Crystals that contain calcium, with calculated maximum zone-centre phonon frequency without LO shift, mean nearest-neighbour distance, formation energy and minimum optical phonon frequency

Below are 13 crystals that contain calcium. For each, the table gives maximum zone-centre phonon frequency without LO shift, mean nearest-neighbour distance, formation energy and minimum optical phonon frequency as calculated with SevenNet-l3i5 in SevenNet.

\begin{tabular}{lrrrr}
\hline
crystal & max. phonon at Γ, no LO shift (cm⁻¹) & mean nearest-neighbour distance (Å) & formation energy (eV/atom) & min. optical phonon at Γ (cm⁻¹) \\
\hline
CaLiAlCu (F-43m) & 323 & 2.8651 & -0.0821 & 117 \\
SrCaSn2Se6 (P4/mmm) & 247 & 2.8350 & -0.6136 & -125 \\
SrCa2N2 (P-3m1) & 382 & 2.4911 & -0.6921 & 96 \\
Na3CaLuSe4 (P-43m) & 244 & 2.7863 & -1.2502 & 34 \\
Ca3SnO (Pm-3m) & 283 & 2.6259 & -1.6303 & 107 \\
Sr2CaRu3O9 (P4/mmm) & 643 & 2.1394 & -1.7046 & -82 \\
CaSn2PbO6 (P4mm) & 677 & 2.1445 & -1.7306 & -42 \\
Ca2MgCd2HgO6 (Cm) & 483 & 2.1954 & -1.7469 & 45 \\
KCaZrBiO6 (F-43m) & 790 & 2.2664 & -2.0957 & -189 \\
CaTi2PbTeO5 (Amm2) & 777 & 2.0866 & -2.3162 & 40 \\
Ca5Zn2O7 (C2/m) & 472 & 2.2263 & -2.4544 & -143 \\
Ca2ZrTiO6 (P4/mcc) & 871 & 2.0927 & -3.1279 & -230 \\
RbKCa2F6 (Fm-3m) & 454 & 2.4368 & -3.4955 & -76 \\
\hline
\end{tabular}

There is a tendency here. Crystals with a higher maximum zone-centre phonon frequency without LO shift usually have a smaller mean nearest-neighbour distance. An example that breaks the trend is KCaZrBiO6, whose maximum zone-centre phonon frequency without LO shift of 790 cm⁻¹ is higher than the 643 cm⁻¹ of Sr2CaRu3O9, but whose mean nearest-neighbour distance of 2.2664 Å is larger than the 2.1394 Å of Sr2CaRu3O9. For mean nearest-neighbour distance, the top value is 2.8651 Å, for CaLiAlCu. The bottom value is 2.0866 Å, for CaTi2PbTeO5. A negative value in this table stands for an imaginary phonon frequency. It means the structure is not stable in this form.